**Elastic constant C11 and lattice parameter a for crystals of space group I4_1/a**

Covered here: 13 crystals of space group I4_1/a, each with its elastic constant C11 and lattice parameter a as calculated by PET-MAD-S 1.6 in UPET 0.3.1.

| crystal | C11 (GPa) | a (Å) |
|---|---|---|
| Cu2PtO4 | 246.8 | 5.352 |
| MgMoO4 | 198.7 | 4.889 |
| Li4PH | 45.5 | 5.371 |
| BaWS4 | 51.2 | 6.511 |
| Li4NF | 100.0 | 4.844 |
| TiV2H4 | 253.2 | 5.087 |
| CaWS4 | 74.2 | 6.242 |
| CaWSe4 | 66.1 | 6.514 |
| Li4AsH | 37.7 | 5.411 |
| Cu2PdO4 | 255.5 | 5.354 |
| ZrGeO4 | 407.6 | 4.874 |
| HfGeO4 | 440.3 | 4.855 |
| GeSnO4 | 397.3 | 4.812 |

Among all entries, HfGeO4 shows the highest elastic constant C11 (440.3 GPa) and Li4AsH the lowest (37.7 GPa). Across the table, lattice parameter a mostly falls as elastic constant C11 increases, so a higher elastic constant C11 tends to mean a smaller lattice parameter a.

Consider Cu2PdO4 and Li4NF. Although the elastic constant C11 of Cu2PdO4 is higher (255.5 GPa against 100.0 GPa), its lattice parameter a is larger: 5.354 Å against 4.844 Å. Averaged over the 3 crystals that contain germanium, the elastic constant C11 is 415.1 GPa. For the rest, it is 132.9 GPa.